Listed here are 14 crystals that contain nitrogen together with their elastic constant C11, shear modulus, density and transverse speed of sound, which were obtained from PBEsol calculations in CP2K.

```
crystal	structure	C11 (GPa)	shear modulus (GPa)	density (g/cm³)	transverse speed of sound (km/s)
AlN	rock salt	433	225	4.1	7.45
AlN	zinc blende	276	117	3.2	6.04
InAlN2	P4/mmm	414	136	6.4	4.59
GaN	zinc blende	265	104	6.0	4.15
Ca6SiGeN2	Fm-3m	110	42	2.8	3.85
GaInN2	P4/mmm	359	113	7.7	3.82
ScIn3N4	Pm-3m	296	108	7.4	3.81
AgPN2	I-42d	296	82	6.3	3.61
YInN2	R-3m	323	83	7.1	3.43
ZnSnN2	P3m1	224	60	6.3	3.08
ScInN2	P3m1	222	47	5.2	2.99
InN	zinc blende	169	51	6.8	2.75
RuWN2	P3m1	393	87	11.6	2.74
YInN2	P3m1	188	34	5.7	2.45
```

There is a general tendency for the transverse speed of sound to be higher where the shear modulus is higher. Compared with Ca6SiGeN2, RuWN2 has a higher shear modulus (87 GPa vs. 42 GPa) and still a lower transverse speed of sound (2.74 km/s vs. 3.85 km/s), contrary to the trend. Splitting the table into the 3 crystals that contain aluminium and the rest gives mean values of transverse speed of sound of 6.03 km/s and 3.33 km/s, respectively. Along the series AlN (zinc blende) 6.04 km/s, GaN 4.15 km/s, InN 2.75 km/s, where one element moves down its group, the transverse speed of sound decreases at each step. Among these crystals, AlN (rock salt) has the highest transverse speed of sound, 7.45 km/s, and YInN2 (P3m1) the lowest transverse speed of sound, 2.45 km/s.